### Crystals that contain nitrogen and their calculated phonon-limited resistivity at 300 K, density and density of states near the Fermi level

Calculated phonon-limited resistivity at 300 K, density and density of states near the Fermi level for 12 crystals that contain nitrogen are given in the table. The calculations used r2SCAN as implemented in the unnamed plane-wave code.

```
crystal	structure	resistivity from phonons at 300 K (μΩ cm)	density (g/cm³)	DOS within 0.2 eV of the Fermi level (states/eV per atom)
Hf3CN2	P-3m1	14	13.4	0.259
Hf4C3N	Pm-3m	14	12.9	0.165
TaNb2CN2	Amm2	27	10.2	0.448
Sc2HfN3	P-3m1	13	7.5	0.172
Nb2VCN2	Amm2	33	7.4	0.496
Zr4C3N	Pm-3m	18	6.7	0.188
TiVN	P4/nmm	16	5.7	0.449
ZrTi2N	Cmmm	20	5.5	0.415
TiN	NiAs type	17	5.2	0.380
Ti4C3N	Pm-3m	15	5.0	0.208
Sc2TiN3	P-3m1	24	4.7	0.224
TiN	P6_3/mmc	19	4.6	0.487
```

Of the crystals listed, Nb2VCN2 has the highest density of states near the Fermi level, at 0.496 states/eV per atom, while Hf4C3N has the lowest, at 0.165 states/eV per atom. Crystals with a higher density of states near the Fermi level tend to have a higher phonon-limited resistivity at 300 K as well, although the trend is not strict. An exception is TiVN: its density of states near the Fermi level (0.449 states/eV per atom) is higher than that of Sc2TiN3 (0.224 states/eV per atom), yet its phonon-limited resistivity at 300 K (16 μΩ cm) is lower than that of Sc2TiN3 (24 μΩ cm). Likewise, Hf3CN2 has a higher density of states near the Fermi level than Zr4C3N (0.259 states/eV per atom compared with 0.188 states/eV per atom), while the phonon-limited resistivity at 300 K of Hf3CN2, 14 μΩ cm, is lower than the 18 μΩ cm found for Zr4C3N. The density of states near the Fermi level falls at every step of the series Ti4C3N 0.208 states/eV per atom, Zr4C3N 0.188 states/eV per atom, Hf4C3N 0.165 states/eV per atom, in which one element descends its group.